**Crystals of space group P1: mean nearest-neighbour distance, bulk modulus and formation energy**

In this exercise we look at 11 crystals of space group P1. Their mean nearest-neighbour distance, bulk modulus and formation energy were calculated with PET-MAD-S 1.6, using UPET 0.3.1, and are listed in the table.

```
crystal	mean nearest-neighbour distance (Å)	bulk modulus (GPa)	formation energy (eV/atom)
ScAlCu2SeS3	2.311	73.8	-1.1208
Mg4Si2GeSnN8	1.867	156.4	-0.9877
Li4Ge2Se5S	2.382	30.8	-0.9249
Al2Ga3InAs4P2	2.417	67.5	-0.5044
Ga6AsP4N	2.200	86.9	-0.4276
Al10Sb5As4P	2.505	58.9	-0.4143
ZnCuPd2Ir4B4	2.151	217.8	-0.3385
Ga2In4Sb3AsP2	2.530	53.0	-0.2821
Cu3SbS4	2.290	59.2	-0.2548
Al2GaInSb4	2.685	47.7	-0.2399
Hg2GeSnBi3P	2.599	33.3	0.1272
```

Of all the crystals listed, ZnCuPd2Ir4B4 has the highest bulk modulus (217.8 GPa) and Li4Ge2Se5S the lowest (30.8 GPa). A higher bulk modulus mostly goes with a smaller mean nearest-neighbour distance in this table. Ga2In4Sb3AsP2 goes against this tendency. Its bulk modulus is higher than that of Li4Ge2Se5S (53.0 GPa against 30.8 GPa), yet its mean nearest-neighbour distance, 2.530 Å, is larger than the 2.382 Å of Li4Ge2Se5S. A mean bulk modulus of 116.9 GPa is found for the 3 crystals that contain copper, and one of 66.8 GPa for the others.